## Crystals that contain tin: effective hole mass and density

For 8 crystals that contain tin, the effective hole mass and density given here were computed with PBEsol, using the unnamed plane-wave code.

```
crystal                    hole mass (mₑ)  density (g/cm³)
Hf4SiGeSn2O16 (P-4m2)               1.511              7.5
SiGeSn2O8 (Imm2)                    1.350              6.2
SiGe2SnO8 (P-1)                     1.334              6.0
Zn2Cd3Sn3O8 (C2)                    0.751              6.7
Ge3SnS8 (C2)                        0.616              3.3
TiSnO3 (cubic perovskite)           0.335              6.0
Si5Sn3 (P-43m)                      0.159              4.1
Si5Ge6Sn (C2)                       0.131              4.3
```

Of the crystals in the table, Hf4SiGeSn2O16 has the highest density, at 7.5 g/cm³, and Ge3SnS8 has the lowest, at 3.3 g/cm³. Sorting the table by effective hole mass shows the density changing in the same direction in most cases, if not in all. Among the crystals that break the pattern are Ge3SnS8 and Si5Ge6Sn, where a larger effective hole mass for Ge3SnS8 (0.616 mₑ against 0.131 mₑ) goes with a lower density (3.3 g/cm³ against 4.3 g/cm³). Separating out the 5 crystals that contain oxygen gives a mean density of 6.5 g/cm³ for that group and 3.9 g/cm³ for the remainder.